Calculations with PET-OMat-S+D3(BJ) in UPET give the formation energy and minimum optical phonon frequency of the 9 crystals of space group Cm collected in the table.

| crystal | formation energy (eV/atom) | min. optical phonon at Γ (cm⁻¹) |
|---|---|---|
| Sc5AlGaN7 | -1.7016 | 116 |
| AlGa4N5 | -0.7990 | 157 |
| Ga5InSe6 | -0.5384 | 47 |
| AlGa2As3 | -0.3295 | 56 |
| GeSnSb4Se8 | -0.2956 | 35 |
| GaIn5As6 | -0.1805 | 37 |
| GaIn4Sb2P3 | -0.1092 | 31 |
| AsPTeSe2 | -0.0203 | 44 |
| In4BSb2P3 | 0.0710 | -97 |

The highest formation energy in the table belongs to In4BSb2P3, at 0.0710 eV/atom, and the lowest to Sc5AlGaN7, at -1.7016 eV/atom. On the whole, the minimum optical phonon frequency is lower where the formation energy is higher, though the tendency is not without exceptions. An exception is AsPTeSe2: its formation energy is higher than that of GeSnSb4Se8 (-0.0203 eV/atom against -0.2956 eV/atom), yet its minimum optical phonon frequency is higher (44 cm⁻¹ against 35 cm⁻¹). The 3 crystals that contain aluminium have a mean formation energy of -0.9434 eV/atom, the others one of -0.1788 eV/atom.

In the table, a negative frequency stands for an imaginary one. An imaginary frequency shows that the structure is not stable in this form.